Calculations with MACE-MPA-0, carried out in MACE 0.3.16, gave the density and volume per atom of 10 crystals that contain magnesium shown in the table. The mean atomic mass was not calculated but followed directly from the formula of each crystal.

```json
[
  {"crystal": "Mg2Ag5", "structure": "C2/m", "density (g/cm³)": 7.7, "mean atomic mass (u)": 84, "volume per atom (Å³)": 18.2},
  {"crystal": "MgZn3Sn2O8", "structure": "Pm", "density (g/cm³)": 5.8, "mean atomic mass (u)": 42, "volume per atom (Å³)": 12.0},
  {"crystal": "Mg2Hg2Te3Se", "structure": "Pmm2", "density (g/cm³)": 5.5, "mean atomic mass (u)": 114, "volume per atom (Å³)": 34.1},
  {"crystal": "MgSnO2", "structure": "P4/mmm", "density (g/cm³)": 5.2, "mean atomic mass (u)": 44, "volume per atom (Å³)": 13.9},
  {"crystal": "MgCu3O4", "structure": "Amm2", "density (g/cm³)": 4.7, "mean atomic mass (u)": 35, "volume per atom (Å³)": 12.4},
  {"crystal": "MgCu2O3", "structure": "Cmc2_1", "density (g/cm³)": 4.6, "mean atomic mass (u)": 33, "volume per atom (Å³)": 11.9},
  {"crystal": "CsMgI3", "structure": "P6_3/mmc", "density (g/cm³)": 4.1, "mean atomic mass (u)": 108, "volume per atom (Å³)": 43.1},
  {"crystal": "Mg3ZnO4", "structure": "Pm", "density (g/cm³)": 3.4, "mean atomic mass (u)": 25, "volume per atom (Å³)": 12.2},
  {"crystal": "BaMg2P2", "structure": "I4/mmm", "density (g/cm³)": 3.4, "mean atomic mass (u)": 50, "volume per atom (Å³)": 24.1},
  {"crystal": "Mg5HgSe2S4", "structure": "P3m1", "density (g/cm³)": 3.3, "mean atomic mass (u)": 51, "volume per atom (Å³)": 25.2}
]
```

The mean atomic mass tended to be higher where the volume per atom was larger, with some exceptions. An exception was MgCu3O4, whose volume per atom of 12.4 Å³ exceeded the 12.0 Å³ of MgZn3Sn2O8, while its mean atomic mass of 35 u was lower than the 42 u of MgZn3Sn2O8. The largest volume per atom in the set belonged to CsMgI3, at 43.1 Å³, while MgCu2O3 had the smallest volume per atom, at 11.9 Å³. The 5 crystals that contain oxygen had a mean volume per atom of 12.5 Å³, compared with 28.9 Å³ for the remainder.